## A comparison of density, density of states near the Fermi level and formation energy across crystals of four elements

Using PBEsol in VASP 6.6.1, I worked out the density, density of states near the Fermi level and formation energy for 18 crystals of four elements, and these calculated values make up the table below. The column for mean atomic mass follows from the formula alone and did not need any calculation.

```
crystal,density (g/cm³),DOS within 0.2 eV of the Fermi level (states/eV per atom),mean atomic mass (u),formation energy (eV/atom)
Ca2TiRuO6 (Pmm2),4.705,0.331,33,-2.53
VCrSiC (R3m),5.504,1.081,36,-0.37
Ga2CdSiO6 (P-6m2),5.365,0.057,38,-1.57
Sc2WN2O2 (P-6m2),6.592,0.335,48,-1.84
KCeRu2O6 (P4/mmm),6.729,1.022,48,-1.80
Al5CoNi2Rh2 (C2/m),6.980,0.459,52,-0.80
CaRu2PbO6 (R3m),7.550,0.513,55,-1.41
CrWPO (P4/nmm),7.423,0.356,71,-0.72
NbWCN (Pmma),12.170,0.243,76,-0.55
InCo3BiS2 (R-3m),8.585,0.492,81,-0.35
ZrHf2NbSi4 (Pmm2),8.041,0.452,82,-0.53
HfSiSnC (Pmm2),7.827,0.693,84,0.37
GaTlSeO (Pmm2),6.906,0.192,92,-0.85
Ba2ZrSnSe6 (P4/mmm),5.509,0.404,96,-1.21
Cu2Ag3PdSn2 (R3m),10.021,0.294,99,-0.02
Co4CuPdPt2 (P2/m),13.228,1.110,99,0.06
YPt2SnP (P4/nmm),10.900,0.427,126,-0.89
La2CdAu4Ge (R-3m),11.733,0.463,156,-0.60
```

Co4CuPdPt2 comes out with the highest density in the table, 13.228 g/cm³, whilst Ca2TiRuO6 has the lowest density, 4.705 g/cm³. Broadly speaking, the density and the mean atomic mass rise together, though there are some exceptions. CaRu2PbO6 goes against this. Its density is higher than that of Ba2ZrSnSe6 (7.550 g/cm³ against 5.509 g/cm³), yet its mean atomic mass is lower (55 u against 96 u). Because density is the mean atomic mass divided by the volume per atom, the lower density of Ba2ZrSnSe6 follows from its larger volume per atom (28.889 Å³, against 11.996 Å³ for CaRu2PbO6), which outweighs its heavier atoms. A further exception is found with NbWCN and GaTlSeO. Here NbWCN has the higher density (12.170 g/cm³ against 6.906 g/cm³), yet its mean atomic mass is lower than that of GaTlSeO (76 u against 92 u). The lower density of GaTlSeO compared with NbWCN, despite its heavier atoms, is explained by the space they occupy: the volume per atom is 22.187 Å³ for GaTlSeO and 10.328 Å³ for NbWCN. Since density is mean atomic mass over volume per atom, the larger volume more than offsets the extra mass.